Overview of the calculated gap between filled and empty levels and maximum atomic spin moment of chlorine-doped crystals

The gap between filled and empty levels and maximum atomic spin moment reported here for 15 chlorine-doped crystals are calculated values. They were obtained with VASP 6.6.1, using HSE06. The crystal structures were relaxed beforehand with r2SCAN.

```
crystal    crystal structure                      defect  gap between filled and empty levels (eV)  max. spin moment of an atom (μB)
Si                   diamond  Cl-doped, cell of 32 atoms                                       0.0                              0.09
LuScAl2O6              P-3m1  Cl-doped, cell of 30 atoms                                       0.0                              0.19
BN                  wurtzite  Cl-doped, cell of 72 atoms                                       0.3                              0.20
Cu2SiS3               Cmc2_1  Cl-doped, cell of 36 atoms                                       1.0                              0.20
ZnCu2GeS4             Pmn2_1  Cl-doped, cell of 32 atoms                                       1.0                              0.24
Cu2ZnSnS4             Pmn2_1  Cl-doped, cell of 32 atoms                                       0.6                              0.25
BiSbO4                  Cmmm  Cl-doped, cell of 24 atoms                                       0.9                              0.26
MgCu2SiS4             Pmn2_1  Cl-doped, cell of 32 atoms                                       1.6                              0.28
RuS2                    Pa-3  Cl-doped, cell of 24 atoms                                       0.4                              0.36
VAg3Se3S                 R3m  Cl-doped, cell of 32 atoms                                       0.7                              1.31
GeNi2O4               spinel  Cl-doped, cell of 56 atoms                                       1.0                              1.72
Ba2LaRuO6                R-3  Cl-doped, cell of 30 atoms                                       0.4                              2.21
CaCrF4                I4/mcm  Cl-doped, cell of 24 atoms                                       4.2                              3.73
FeF3                    R-3c  Cl-doped, cell of 32 atoms                                       3.3                              4.41
Mn2CrO4                 C2/c  Cl-doped, cell of 28 atoms                                       1.5                              4.54
```

The maximum atomic spin moments and gaps between filled and empty levels in the table are broadly correlated: crystals with a larger maximum atomic spin moment mostly show a larger gap between filled and empty levels. Counter to this tendency, the gap between filled and empty levels of Cl-doped RuS2 (0.4 eV) is smaller than that of Cl-doped Cu2SiS3 (1.0 eV), even though the maximum atomic spin moment of Cl-doped RuS2 is larger (0.36 μB vs 0.20 μB). Cl-doped Ba2LaRuO6 and Cl-doped ZnCu2GeS4 constitute a further exception. The maximum atomic spin moment of Cl-doped Ba2LaRuO6 (2.21 μB) is larger than that of Cl-doped ZnCu2GeS4 (0.24 μB), but its gap between filled and empty levels (0.4 eV) is smaller than that of Cl-doped ZnCu2GeS4 (1.0 eV).